Listed below are 10 films with (11-20) faces that contain carbon with their minimum direct gap, electron affinity and ionisation energy. These are calculated values, obtained with PBE in Quantum ESPRESSO.

<table>
<tr><th>crystal</th><th>crystal structure</th><th>film</th><th>minimum direct gap (eV)</th><th>electron affinity (eV)</th><th>ionisation energy (eV)</th></tr>
<tr><td>Al2CS(11-20)</td><td>R-3m</td><td>9.6 Å</td><td>0.461</td><td>4.592</td><td>4.7</td></tr>
<tr><td>SiSn2C(11-20)</td><td>P3m1</td><td>7.8 Å</td><td>0.631</td><td>4.237</td><td>4.7</td></tr>
<tr><td>Si2GeC(11-20)</td><td>R3m</td><td>3.6 Å</td><td>1.057</td><td>4.127</td><td>5.0</td></tr>
<tr><td>TiSi3C4(11-20)</td><td>P3m1</td><td>7.8 Å</td><td>0.820</td><td>3.880</td><td>4.7</td></tr>
<tr><td>Al2TeC(11-20)</td><td>–</td><td>7 Å, Te at the surface</td><td>0.901</td><td>3.859</td><td>4.7</td></tr>
<tr><td>Al4C3(11-20)</td><td>R-3m</td><td>8.4 Å</td><td>1.185</td><td>3.776</td><td>4.8</td></tr>
<tr><td>HfSiC2(11-20)</td><td>R3m</td><td>6.6 Å</td><td>0.846</td><td>2.966</td><td>3.8</td></tr>
<tr><td>SnC(11-20)</td><td>wurtzite</td><td>7.2 Å, H-capped</td><td>2.485</td><td>2.308</td><td>4.8</td></tr>
<tr><td>K2PdC2(11-20)</td><td>P-3m1</td><td>7.8 Å</td><td>0.892</td><td>2.066</td><td>3.0</td></tr>
<tr><td>Li3LaSeC(11-20)</td><td>P3m1</td><td>10.1 Å</td><td>1.189</td><td>1.942</td><td>2.9</td></tr>
</table>

The largest minimum direct gap belongs to SnC(11-20) (2.485 eV), and the smallest minimum direct gap to Al2CS(11-20) (0.461 eV). Crystals with a larger electron affinity tend, on the whole, to have a smaller minimum direct gap.

For Si2GeC(11-20) and HfSiC2(11-20) the tendency is reversed. The electron affinity is 4.127 eV for Si2GeC(11-20) and 2.966 eV for HfSiC2(11-20), while the minimum direct gap is 1.057 eV and 0.846 eV, so that the minimum direct gap of Si2GeC(11-20) is larger despite its larger electron affinity. The tendency does not hold for Al4C3(11-20) and K2PdC2(11-20) either. Of these two, Al4C3(11-20) has the larger electron affinity (3.776 eV versus 2.066 eV), and yet its minimum direct gap of 1.185 eV is larger than that of K2PdC2(11-20), which is 0.892 eV.